# C-axis thermal expansion coefficient at 300 K, transverse speed of sound, elastic constant C11 and bulk modulus of crystals of space group P-6m2

Below are 6 crystals of space group P-6m2. For each one the table gives the c-axis thermal expansion coefficient at 300 K, transverse speed of sound, elastic constant C11 and bulk modulus, as calculated with PBEsol in VASP.

| crystal | c-axis thermal expansion coefficient at 300 K (×10⁻⁶/K) | transverse speed of sound (km/s) | C11 (GPa) | bulk modulus (GPa) |
|---|---|---|---|---|
| RbSrCO3F | 9.6 | 2.6 | 88.65 | 49 |
| Al3Rh | 8.2 | 2.6 | 171.19 | 111 |
| NiCu3 | 14.3 | 2.7 | 287.80 | 181 |
| SiC | 1.9 | 7.2 | 475.17 | 200 |
| ZrHfN2 | 6.5 | 3.9 | 529.51 | 275 |
| TiMoN2 | 3.7 | 5.6 | 615.99 | 333 |

If you sort by elastic constant C11 or by bulk modulus, you get the same list of crystals from top to bottom. At the top end of the bulk modulus range sits TiMoN2 with 333 GPa, and at the bottom end sits RbSrCO3F with 49 GPa.